**Screening results: minimum direct gap and mean nearest-neighbour distance for crystals that contain germanium**

For this screening we calculated the minimum direct gap and mean nearest-neighbour distance of 11 crystals that contain germanium using PBE+D3(BJ) as implemented in VASP 6.6.1, and the results are collected in the table.

```
crystal     structure  minimum direct gap (eV)  mean nearest-neighbour distance (Å)
GeSnO4           Cmmm                    0.734                                1.948
Mg2GeSnN4          Pc                    1.759                                1.978
SiGeO4           Cmmm                    2.739                                1.816
SiGeF8           C2/m                    4.470                                1.724
GeSn3Se3S5         Pm                    0.559                                2.561
GeO2         P4_12_12                    3.271                                1.766
GeSiC2          P-6m2                    1.534                                1.825
SiGeAs2Cl2         C2                    1.198                                2.176
Zr2SiGeO8        Pmm2                    1.678                                1.913
GeSnSeS3         P3m1                    0.800                                2.534
GeC          P6_3/mmc                    1.292                                1.862
```

At the top of the range, the minimum direct gap of SiGeF8 is largest, at 4.470 eV. At the bottom sits GeSn3Se3S5, with 0.559 eV. The minimum direct gap and the mean nearest-neighbour distance pull in opposite directions. A larger minimum direct gap usually means a smaller mean nearest-neighbour distance. Not every crystal fits, though. Mg2GeSnN4 has a minimum direct gap of 1.759 eV against 1.292 eV for GeC, but its mean nearest-neighbour distance, at 1.978 Å, is larger than the 1.862 Å of GeC. The 4 crystals that contain tin have a mean minimum direct gap of 0.963 eV, compared with 2.312 eV for the rest. Keep in mind that these calculations say nothing about whether every crystal here can be made. Some are known only on paper.